# Point defects in crystals that contain lead: maximum atomic spin moment and maximum gap near the Fermi level

This memo reports maximum atomic spin moment and maximum gap near the Fermi level for 7 point defects in crystals that contain lead. All values come from PBEsol calculations in VASP.

```
crystal,crystal structure,defect,max. spin moment of an atom (μB),max. gap near the Fermi level (eV)
PbF2,Pnma,"F interstitial, cell of 25 atoms",0.32,3.3
BaZr2PbO6,Pmm2,"Bi-doped, cell of 40 atoms",0.27,2.7
PbCl2,–,"4.17% Te, sheet",0.33,2.3
ScNbPb2O6,Amm2,16.7% N,0.48,1.9
ZrTiPb2O6,I4mm,8.33% N,0.43,1.7
Sc2SnPbO6,R3,"Sc vacancy (site 2 of 2), cell of 29 atoms",0.21,1.2
PbTiO3,P4mm,25% In,0.38,0.8
```

The table shows no clear relation between the maximum atomic spin moment and the maximum gap near the Fermi level. The maximum gap near the Fermi level ranges from 0.8 eV for PbTiO3 with 25% In up to 3.3 eV for the F interstitial in PbF2.